Table: densities of states near the Fermi level of crystals that contain niobium

Listed below are the densities of states near the Fermi level of 9 crystals that contain niobium, as calculated with r2SCAN+rVV10 in VASP 6.6.1. All calculations start from structures relaxed beforehand with PBE. The mean atomic mass in the table is not a calculated result. It follows directly from the formula.

| crystal | structure | mean atomic mass (u) | DOS within 0.2 eV of the Fermi level (states/eV per atom) |
|---|---|---|---|
| NbWSi4 | Cmmm | 65 | 0.244 |
| NbSi3C4 | P3m1 | 28 | 0.295 |
| Hf2NbCN2 | Imm2 | 82 | 0.304 |
| Hf3NbN4 | P4/mmm | 86 | 0.331 |
| Nb2Mo2Se5S | Pm | 80 | 0.393 |
| TaNbSe3 | P2_1/m | 102 | 0.393 |
| TaNb3N4 | Cmmm | 64 | 0.449 |
| NbV2Si6 | C222 | 40 | 0.482 |
| TiNb2C | P6_3/mmc | 61 | 1.099 |

There is no clear connection between the mean atomic mass and the density of states near the Fermi level of these crystals. TiNb2C has the highest density of states near the Fermi level of all entries (1.099 states/eV per atom), while NbWSi4 has the lowest (0.244 states/eV per atom).